## Computed birefringence and minimum direct gap of crystals that contain oxygen

The table lists the birefringence and minimum direct gap of 13 crystals that contain oxygen. All values were calculated with r2SCAN in the unnamed plane-wave code.

```
crystal                    birefringence, extraordinary less ordinary index  minimum direct gap (eV)
ThO2 (rutile)                                                         0.112                     4.80
Sr2ZrTiO6 (I4/m)                                                      0.015                     3.14
GeO2 (P6_222)                                                         0.010                     4.10
Ba2ZrTiO6 (Fm-3m)                                                     0.000                     2.81
SrTiO3 (cubic perovskite)                                             0.000                     2.63
BaZrO3 (cubic perovskite)                                             0.000                     3.96
HfSiO4 (F-43m)                                                        0.000                     5.35
Ti2SiGeO8 (I-4m2)                                                    −0.012                     3.12
Zn2AlInO5 (P6_3/mmc)                                                 −0.028                     2.15
Sc2GaInO6 (R3)                                                       −0.053                     3.98
YIn3O6 (R3)                                                          −0.059                     2.70
SrHfO3 (R-3)                                                         −0.089                     5.27
ZrHf3O8 (I-42m)                                                      −0.115                     5.06
```

At the two ends of the range of birefringence stood ThO2 with 0.112 and ZrHf3O8 with -0.115. No clear connection between the birefringence and the minimum direct gap appeared in these data. The 3 crystals that contain hafnium had a mean birefringence of -0.068, the others one of -0.001.